**Calculated effective electron mass, density and formation energy of crystals of space group P1 that contain oxygen**

This table summarizes effective electron mass, density and formation energy of 8 crystals of space group P1 that contain oxygen, as computed at the PBE level with VASP. The mean atomic mass is not a calculated result but follows from the formula.

| crystal | electron mass (mₑ) | density (g/cm³) | formation energy (eV/atom) | mean atomic mass (u) |
|---|---|---|---|---|
| Li2Sc2SiGe3O12 | 0.6 | 3.66 | -2.4087 | 27.09 |
| Al5In3O12 | 0.3 | 5.66 | -2.3763 | 33.57 |
| Li2Ga2SiGe3O12 | 0.4 | 4.34 | -1.9504 | 29.56 |
| Li2In2SiGe3O12 | 0.4 | 4.57 | -1.9078 | 34.07 |
| Li2Al2SiGe3O12 | 0.4 | 3.89 | -2.2576 | 25.29 |
| NaLiCuW2O8 | 1.3 | 6.26 | -1.9057 | 45.32 |
| ScAl5WO12 | 3.2 | 4.97 | -2.7961 | 29.25 |
| Na7AgB4O10 | 0.6 | 2.97 | -1.9636 | 21.46 |

With 6.26 g/cm³, the density of NaLiCuW2O8 is the highest in the set. At the other end, Na7AgB4O10 has 2.97 g/cm³. Crystals with a higher mean atomic mass tend to have a higher density as well. An exception is Li2Sc2SiGe3O12, whose mean atomic mass of 27.09 u exceeds that of Li2Al2SiGe3O12 (25.29 u), yet whose density (3.66 g/cm³) is lower than that of Li2Al2SiGe3O12 (3.89 g/cm³). Although its atoms are heavier, Li2Sc2SiGe3O12 is the less dense of the two. The reason is its larger volume per atom, 12.276 Å³ against 10.789 Å³ for Li2Al2SiGe3O12, since density equals mean atomic mass over volume per atom. The series Li2Al2SiGe3O12 3.89 g/cm³, Li2Ga2SiGe3O12 4.34 g/cm³, Li2In2SiGe3O12 4.57 g/cm³ shows density growing with every step down the group.

Calculations of this kind do not show whether all of these crystals can be made, and some exist only on paper.